Table of distance to the site's neighbours and substitution energy for point defects in crystals that contain silicon

For 11 point defects in crystals that contain silicon, the table gives the distance to the site's neighbours and substitution energy as calculated with SevenNet-0+D3(BJ) in SevenNet.

| crystal | crystal structure | defect | mean distance to neighbours (Å) | substitution energy (eV) |
|---|---|---|---|---|
| ZrSiTe | P4/nmm | Se-doped, cell of 48 atoms | 2.748 | -0.8 |
| WMoSi4 | P2 | Nb-doped, cell of 36 atoms | 2.630 | -0.5 |
| SiGe4Sn | P3m1 | In-doped, cell of 36 atoms | 2.603 | 0.4 |
| Si2GeN4 | Cc | Ga-doped, cell of 28 atoms | 1.896 | 0.6 |
| HfSiC2 | P3m1 | Al-doped, cell of 32 atoms | 2.028 | 1.2 |
| In2Si2O7 | C2/m | Sb-doped, cell of 55 atoms | 2.281 | 1.3 |
| SiSn | wurtzite | Co-doped, cell of 36 atoms | 2.459 | 1.8 |
| CaMgSi2O6 | C2/c | Zn-doped, cell of 40 atoms | 2.111 | 3.2 |
| Si3N4 | P31c | C-doped, cell of 28 atoms | 1.749 | 3.7 |
| ScNbSi2O8 | I-4m2 | Ga-doped, cell of 36 atoms | 1.808 | 4.7 |
| SiC | I-4m2 | Bi-doped, +0.5% biaxial strain in the (001) plane, cell of 32 atoms | 2.182 | 4.9 |

Where the distance to the site's neighbours is larger, the substitution energy tends to be lower. Compare Co-doped SiSn and Ga-doped Si2GeN4. The distance to the site's neighbours of Co-doped SiSn is larger, 2.459 Å against 1.896 Å, but its substitution energy is higher: 1.8 eV against 0.6 eV. Se-doped ZrSiTe has the largest distance to the site's neighbours in the table, 2.748 Å, and C-doped Si3N4 has the smallest distance to the site's neighbours, 1.749 Å.

These are neutral defects. Their energies use the pure elements as the reservoir for exchanged atoms.